## Crystals of space group Immm: Poisson's ratio, Debye temperature and effective hole mass

The following table gives Poisson's ratio, Debye temperature and effective hole mass for 10 crystals of space group Immm, as calculated by the unnamed code at the PBEsol level. The mean atomic mass listed for each crystal follows directly from its formula.

| crystal | Poisson's ratio | mean atomic mass (u) | elastic Debye temperature (K) | hole mass (mₑ) |
|---|---|---|---|---|
| AlIn2N3 | 0.250 | 50 | 593.42 | 0.5 |
| Sc2AlN3 | 0.210 | 26 | 924.50 | 0.4 |
| SrZn2O3 | 0.308 | 44 | 445.44 | 1.0 |
| Y2AlN3 | 0.264 | 41 | 612.99 | 0.4 |
| Mg2VO3 | 0.219 | 25 | 816.14 | 2.0 |
| Ti2GeSnO8 | 0.289 | 35 | 665.75 | 1.6 |
| Li9BiSb2 | 0.182 | 43 | 319.69 | 0.3 |
| Sc2TeS2 | 0.249 | 56 | 329.71 | 0.2 |
| SiGe2SnO8 | 0.276 | 35 | 686.68 | 1.3 |
| Ba2SrS3 | 0.256 | 76 | 274.07 | 0.5 |

A higher Debye temperature mostly goes with a lower mean atomic mass. AlIn2N3 and Li9BiSb2 do not follow this tendency. The Debye temperature of AlIn2N3 is higher (593.42 K vs. 319.69 K), yet its mean atomic mass is higher than that of Li9BiSb2 (50 u vs. 43 u). For the 3 entries that contain aluminium, the mean Debye temperature is 710.30 K. It is 505.35 K for all other entries. The largest value of Debye temperature belongs to Sc2AlN3 (924.50 K), the smallest to Ba2SrS3 (274.07 K).